For 9 crystals that contain antimony, the Debye temperature, elastic constant C12 and formation energy were calculated with MACE-MPA-0 using MACE. The results are collected in the following table.

| crystal | structure | elastic Debye temperature (K) | C12 (GPa) | formation energy (eV/atom) |
|---|---|---|---|---|
| Zr5Bi3Sb | P6_3/mcm | 261.3 | 73 | -0.439 |
| Cu3Au3Sn5Sb | P3m1 | 162.5 | 65 | -0.102 |
| BaMg2Sb2 | P-3m1 | 237.7 | 26 | -0.768 |
| NaSbS2 | R-3m | 291.4 | 26 | -0.652 |
| Al4Sb3P | P-43m | 302.1 | 45 | -0.236 |
| LuYBiSb | R3m | 210.4 | 31 | -0.960 |
| LaSb | rock salt | 228.0 | 15 | -1.282 |
| Be2GeSnSb4 | I-4 | 238.9 | 47 | 0.044 |
| Ni2SbAs | P-6m2 | 325.9 | 105 | -0.252 |

At the two ends of the range in formation energy are LaSb, with -1.282 eV/atom, and Be2GeSnSb4, with 0.044 eV/atom. Crystals with a higher elastic constant C12 tend to have a higher formation energy as well, although the relation is not strict. Not every pair follows the trend, however. Ni2SbAs has a higher elastic constant C12 than Be2GeSnSb4, with 105 GPa compared with 47 GPa, but its formation energy of -0.252 eV/atom is lower than the 0.044 eV/atom of Be2GeSnSb4.